For 11 crystals of four elements we compute the mean nearest-neighbour distance, formation energy and density with PBE, using SIESTA, and collect the results in the table below. The column of mean atomic masses follows from the formulas and owes nothing to the calculations.

```
crystal,structure,mean nearest-neighbour distance (Å),formation energy (eV/atom),mean atomic mass (u),density (g/cm³)
Al4AsP2N,R3m,2.23,-0.55,32.4,2.8
NaAlMo2O8,P2,1.87,-2.20,30.8,4.6
Li2HfNiS4,P2/m,2.43,-1.16,47.4,4.6
HfTiV2O8,Cm,1.87,-2.82,38.0,5.1
ZrTi2MoGe4,C2/m,2.60,-0.30,71.7,6.5
La2ZnNiO6,R-3,2.03,-2.30,49.8,6.9
TiTa2NbO8,Cmm2,1.99,-2.75,52.6,7.5
TaPb2BiO6,Amm2,2.10,-1.78,90.0,8.4
Ni4CuAuSn2,R-3m,2.59,-0.06,91.6,10.6
Zn4Ag2AuPt,Pmmm,2.72,-0.23,108.7,11.5
YTaW2Mo2,Imm2,2.85,0.10,138.2,12.3
```

As a rule, though not without exception, the crystals with the larger mean nearest-neighbour distance also show the higher formation energy. Compare TiTa2NbO8 with NaAlMo2O8. The mean nearest-neighbour distance of TiTa2NbO8 is larger (1.99 Å against 1.87 Å), while its formation energy is lower (-2.75 eV/atom against -2.20 eV/atom).